### Calculated formation energy, mean nearest-neighbour distance, minimum direct gap and density of crystals that contain oxygen

This table collects 12 crystals that contain oxygen together with their formation energy, mean nearest-neighbour distance, minimum direct gap and density. The values come from calculations with revPBE, run in SIESTA.

| crystal | structure | formation energy (eV/atom) | mean nearest-neighbour distance (Å) | minimum direct gap (eV) | density (g/cm³) |
|---|---|---|---|---|---|
| Hf2SnPbO6 | P4/mmm | -2.455 | 2.2566 | 2.11 | 8.902 |
| ZrGeO4 | I4_1/a | -2.433 | 1.8800 | 3.64 | 5.734 |
| LiTaO3 | R-3 | -2.625 | 1.9810 | 4.49 | 6.574 |
| Nb2O5 | C2/m | -2.574 | 1.8716 | 2.73 | 4.322 |
| HfO2 | Pbcn | -3.395 | 2.0561 | 4.64 | 9.210 |
| TiGeO4 | Cmmm | -2.217 | 1.9451 | 1.09 | 4.835 |
| ZrHfO4 | P-4m2 | -3.332 | 2.0788 | 4.25 | 7.902 |
| HfSnO4 | P-4m2 | -2.307 | 2.0746 | 1.54 | 8.304 |
| Cu2PbO2 | C2/c | -0.602 | 1.9815 | 0.86 | 7.436 |
| Ta2O5 | Pmmn | -2.756 | 1.9156 | 3.05 | 7.336 |
| TiO2 | P3_121 | -3.041 | 1.8276 | 3.38 | 2.179 |
| Zr2SnPbO6 | P4/mmm | -2.388 | 2.2710 | 2.10 | 6.777 |

The minimum direct gap runs from 0.86 eV for Cu2PbO2 up to 4.64 eV for HfO2. There is a tendency here: a larger minimum direct gap usually goes along with a lower formation energy.

Here is one case that does not fit: the minimum direct gap is 3.64 eV for ZrGeO4 and 2.73 eV for Nb2O5, while the formation energy is -2.433 eV/atom for ZrGeO4 and -2.574 eV/atom for Nb2O5, so ZrGeO4 has the higher formation energy of the two. LiTaO3 and TiO2 are another exception: LiTaO3 has the larger minimum direct gap (4.49 eV against 3.38 eV), yet its formation energy is higher than that of TiO2 (-2.625 eV/atom against -3.041 eV/atom). On average, the minimum direct gap is 1.69 eV for the 3 crystals that contain lead and 3.20 eV for the remaining ones.